We calculated the band gaps of 11 crystals that contain silicon with PBE0@PBE. The runs were done in GPAW. The table shows the results. The structures come from an earlier relaxation with PBE. Mean atomic mass is fixed by the formula. It is not an output of the calculations.

```
crystal             mean atomic mass (u)  band gap (eV)
Si3N4 (P6_3/m)                        20            6.4
SiGe3O8 (Cmmm)                        31            4.5
YInSi2O7 (C2)                         34            6.0
Ag2SiF6 (Fm-3m)                       40            5.3
SiGe5 (I-4m2)                         65            1.2
SiGe (R-3m)                           50            1.5
ZrSiO4 (P2/c)                         31            6.2
SiGe (zinc blende)                    50            1.7
NbSi2BiO8 (I-4m2)                     41            3.3
HfSiC2 (P3m1)                         58            2.5
SiGeSn2N4 (Pma2)                      49            1.9
```

The band gap ranges from 1.2 eV for SiGe5 to 6.4 eV for Si3N4. The mean atomic mass and the band gap tend to move in opposite directions. A higher mean atomic mass mostly goes with a smaller band gap.

YInSi2O7 is an exception. Its mean atomic mass is higher than that of SiGe3O8 (34 u against 31 u). But its band gap is larger: 6.0 eV against 4.5 eV. The mean band gap is 2.2 eV for the crystals that contain germanium. There are 5 of them. The mean for all other crystals is 5.0 eV.